Calculations with VASP 6.6.1 at the PBE level yielded the density and volume per atom reported below for 10 crystals of space group I-4m2. The column of mean atomic masses is derived from the formulas and is not a result of the calculations.

| crystal | density (g/cm³) | mean atomic mass (u) | volume per atom (Å³) |
|---|---|---|---|
| CaNiPCl | 3.35 | 41 | 20.49 |
| Si2Ge | 3.33 | 43 | 21.39 |
| YCoCuP2 | 6.29 | 55 | 14.42 |
| HfTiS4 | 4.43 | 59 | 22.14 |
| Si4Ge5Sn | 4.23 | 59 | 23.34 |
| Ga5SbAs2P2 | 4.78 | 68 | 23.71 |
| TiSnSe4 | 4.64 | 80 | 28.77 |
| LuScAsP | 6.44 | 81 | 21.02 |
| CeGd2O3 | 6.99 | 84 | 19.90 |
| SnBiSbTe4 | 6.48 | 137 | 35.14 |

The density is highest for CeGd2O3 (6.99 g/cm³) and lowest for Si2Ge (3.33 g/cm³). The density and the mean atomic mass tend to increase together, so that crystals whose density is higher mostly show a higher mean atomic mass. Not all pairs follow the trend. For YCoCuP2, the density is higher than for TiSnSe4 (6.29 g/cm³ against 4.64 g/cm³), while the mean atomic mass of YCoCuP2 (55 u) is lower than that of TiSnSe4 (80 u). That TiSnSe4 is less dense than YCoCuP2 even though its atoms are heavier is explained by the space they occupy, namely 28.77 Å³ per atom against 14.42 Å³ for YCoCuP2. A similar density, 6.44 g/cm³ for LuScAsP and 6.48 g/cm³ for SnBiSbTe4, does not imply a similar mean atomic mass: the values are 81 u and 137 u.